Below you will find 12 crystals of space group P4/mmm, each with its volume per atom and density of states near the Fermi level as calculated in VASP 6.6.1 with PBE.

```
crystal,volume per atom (Å³),DOS within 0.2 eV of the Fermi level (states/eV per atom)
Mn2Cr2C,10.518,1.2
Al2CuIrRu2,13.432,1.0
CoCu3,11.816,0.9
Fe2CoPd,12.690,0.7
Fe3Pt2,13.575,0.7
Ti6AlInC2,14.949,0.6
Sr2ZnOsO6,13.062,0.6
Cu4As2S,17.181,0.5
HgPt,18.162,0.3
InPt5As,16.837,0.2
Sr2GaAuO4,15.234,0.1
Sr2NbBiO6,15.569,0.1
```

HgPt has the largest volume per atom in the table, at 18.162 Å³. The smallest volume per atom belongs to Mn2Cr2C, at 10.518 Å³. As a rough guide, the crystals whose volume per atom is larger are mostly the ones whose density of states near the Fermi level is lower.

An example that does not fit is Cu4As2S, whose volume per atom of 17.181 Å³ is larger than the 15.234 Å³ of Sr2GaAuO4, while its density of states near the Fermi level, at 0.5 states/eV per atom, is higher than the 0.1 states/eV per atom of Sr2GaAuO4. Ti6AlInC2 and Sr2GaAuO4 have nearly the same volume per atom (14.949 Å³ and 15.234 Å³), but their density of states near the Fermi level differs clearly: 0.6 states/eV per atom against 0.1 states/eV per atom. If you separate out the 3 crystals that contain platinum, their mean volume per atom is 16.191 Å³, compared with 13.828 Å³ for the rest. Whether all of these crystals can be made is not something these calculations show. Some of them exist only on paper.